Table of outward shift of the neighbours and maximum shift of a host atom for point defects in crystals that contain oxygen

I ran rigid-ion Morse calculations in LAMMPS for 14 point defects in crystals that contain oxygen, and the table gives the outward shift of the neighbours and maximum shift of a host atom that came out of them.

| crystal | crystal structure | defect | mean outward shift of neighbours (Å) | max. shift of a host atom (Å) |
|---|---|---|---|---|
| MgZnO2 | R-3m | Zn-on-Mg antisite, cell of 28 atoms | 0.0 | 0.015 |
| Mg4ZnO5 | R-3m | Mg-on-Zn antisite, cell of 40 atoms | 0.0 | 0.014 |
| Si3SnO8 | C2 | Sn-on-Si antisite (site 1 of 2), cell of 24 atoms | 0.3 | 0.349 |
| Sc3AlO6 | R3 | Sc-on-Al antisite, cell of 40 atoms | 0.1 | 0.134 |
| Mg3Mn2O5 | C2/m | Mn-on-Mg antisite (site 2 of 2), cell of 30 atoms | 0.0 | 0.042 |
| Mg2Zn3O5 | Cm | Mg-on-Zn antisite (site 1 of 3), cell of 30 atoms | 0.0 | 0.025 |
| CaZnO2 | P3m1 | Ca-on-Zn antisite (site 2 of 3), cell of 36 atoms | 0.3 | 0.278 |
| MgZn5O6 | P3m1 | Mg-on-Zn antisite (site 5 of 5), cell of 36 atoms | 0.0 | 0.025 |
| MgZn7O8 | Amm2 | Mg-on-Zn antisite (site 3 of 4), cell of 32 atoms | 0.0 | 0.026 |
| ScCrO3 | R3c | Sc-on-Cr antisite, cell of 40 atoms | 0.0 | 0.054 |
| Zn5CoO6 | Cm | Co-on-Zn antisite (site 1 of 5), cell of 36 atoms | 0.0 | 0.017 |
| Mg3Zn5O8 | Cm | Mg-on-Zn antisite (site 2 of 4), cell of 32 atoms | 0.0 | 0.029 |
| SnSiO4 | Cmmm | Sn-on-Si antisite, +1% biaxial strain in the (001) plane, cell of 24 atoms | 0.1 | 0.142 |
| SiGe2SnO8 | Cmm2 | Sn-on-Ge antisite (site 2 of 2), cell of 24 atoms | 0.1 | 0.106 |

The maximum shift of a host atom ranges from 0.014 Å for the Mg-on-Zn antisite in Mg4ZnO5 to 0.349 Å for the Sn-on-Si antisite in Si3SnO8. As a tendency, the maximum shift of a host atom and the outward shift of the neighbours rise together in this table. If I take the 3 crystals that contain tin, their maximum shifts of a host atom average 0.199 Å. For the rest of the table the average is 0.060 Å.